Table of effective electron mass and band gap for crystals of four elements

The following table covers 6 crystals of four elements. The effective electron mass and band gap given there were calculated in ABINIT 10.8.3 with WC. The structures were not relaxed in these calculations but had been relaxed with PBE before. The column for mean atomic mass requires no calculation, since it follows from the formula.

\begin{tabular}{lrrrr}
\hline
crystal & structure & electron mass (mₑ) & mean atomic mass (u) & band gap (eV) \\
\hline
SrZrAl2O6 & R32 & 1.65 & 32.88 & 3.49 \\
NaSr3BiO6 & R-3c & 0.43 & 53.71 & 1.67 \\
Na2YAuCl6 & Fm-3m & 0.38 & 54.46 & 1.83 \\
CsKTeCl6 & F-43m & 0.67 & 56.92 & 2.63 \\
CsKICl & R3m & 0.39 & 83.59 & 3.79 \\
ZnPbSeS & Pmm2 & 0.32 & 95.90 & 0.48 \\
\hline
\end{tabular}

At 1.65 mₑ, the effective electron mass of SrZrAl2O6 is the largest in the table. That of ZnPbSeS, at 0.32 mₑ, is the smallest. There is a general tendency for the effective electron mass to be smaller where the mean atomic mass is higher. This does not hold for CsKTeCl6 and NaSr3BiO6. The mean atomic mass of CsKTeCl6 is higher, at 56.92 u against 53.71 u, but its effective electron mass is larger, at 0.67 mₑ against 0.43 mₑ. The calculations do not establish that all of these crystals can be made. Some of them have so far been described only on paper.